Calculated band gaps across crystals that contain sodium

For 8 crystals that contain sodium, the table gives the band gaps that SIESTA yields at the vdW-DF-cx level. The crystal structures stem from an earlier PBEsol relaxation. The column for mean atomic mass follows directly from each formula and involves no calculation of the crystal.

```
crystal	structure	mean atomic mass (u)	band gap (eV)
NaSbO3	R-3	38.55	2.803
NaV4SbO12	P-1	30.03	1.477
CsNaGeCl6	F-43m	49.03	1.458
NaBiO2	P4mm	65.99	0.967
NaAs	P2_12_12_1	48.96	0.653
NaZnAs	P4/nmm	54.43	0.572
Ba3NaN	P6_3/mmc	89.80	0.000
NaYAg5Ir5	Cmm2	134.36	0.000
```

Where the band gap is larger, the mean atomic mass is usually lower. An exception is NaSbO3, whose band gap of 2.803 eV is larger than that of NaV4SbO12 (1.477 eV), while its mean atomic mass, 38.55 u, is higher than that of NaV4SbO12, 30.03 u.